For 8 point defects in crystals that contain indium, I calculated the change in volume per atom, distance to the site's neighbours and gap between filled and empty levels with HSE06 as implemented in the unnamed code. The results are collected in the following table.

```
crystal      crystal structure                      defect  change in volume (%)  mean distance to neighbours (Å)  gap between filled and empty levels (eV)
Ba2In2O5                  Ima2  Se-doped, cell of 36 atoms                 4.592                           2.5180                                      1.98
In7As4P3                    R3  Se-doped, cell of 28 atoms                 2.380                           2.7467                                      0.00
InCuSe2                  I-42d                       10% W                 1.706                           2.4319                                      0.00
In2O3                     R-3c  Bi-doped, cell of 40 atoms                 1.681                           2.3267                                      1.96
InCuTe2                  I-42d  Br-doped, cell of 32 atoms                 1.208                           2.9260                                      0.00
InP                   wurtzite  Ta-doped, cell of 36 atoms                -0.375                           2.4652                                      0.55
In2Ge2O7                  C2/m                    16.7% Si                -1.465                           1.6355                                      4.02
In4CuAg3Te8                P-4  Zn-doped, cell of 32 atoms                -1.698                           2.6727                                      0.00
```

I find a mean gap between filled and empty levels of 2.65 eV for the 3 crystals that contain oxygen, and 0.11 eV for the rest. The distance to the site's neighbours and the gap between filled and empty levels mostly move in opposite directions in this table: a larger distance to the site's neighbours usually goes with a smaller gap between filled and empty levels. The tendency does not hold for Se-doped Ba2In2O5 and InCuSe2 with 10% W. The distance to the site's neighbours of Se-doped Ba2In2O5 is larger (2.5180 Å, against 2.4319 Å for InCuSe2 with 10% W). Its gap between filled and empty levels is larger (1.98 eV, against 0.00 eV).